Below are 10 crystals of space group Cmmm. The columns give their maximum zone-centre phonon frequency without LO shift and Young's modulus. These values come from SevenNet-0 calculations in SevenNet.

```
crystal	max. phonon at Γ, no LO shift (cm⁻¹)	Young's modulus (GPa)
TiCrO4	661.5	182
Al4CoNiIr2	376.4	112
Ba2Br2O	339.0	33
Fe2PdPt	166.4	155
Ni3RuSi8	322.9	43
GeTeO4	591.6	168
LiTa2AgO6	870.8	207
TiSiO4	843.2	344
Zr4Cu4HgGe	244.6	80
La3TiAl2O9	694.2	198
```

Crystals with a higher Young's modulus mostly have a higher maximum zone-centre phonon frequency without LO shift as well. This is a tendency, not a strict rule. An exception: Fe2PdPt has a Young's modulus of 155 GPa, above the 33 GPa of Ba2Br2O. Its maximum zone-centre phonon frequency without LO shift, 166.4 cm⁻¹, is lower than the 339.0 cm⁻¹ of Ba2Br2O. The highest maximum zone-centre phonon frequency without LO shift belongs to LiTa2AgO6, with 870.8 cm⁻¹. The lowest belongs to Fe2PdPt, with 166.4 cm⁻¹. Consider the 6 crystals that contain oxygen. On average their maximum zone-centre phonon frequency without LO shift is 666.7 cm⁻¹. The other crystals average 277.6 cm⁻¹.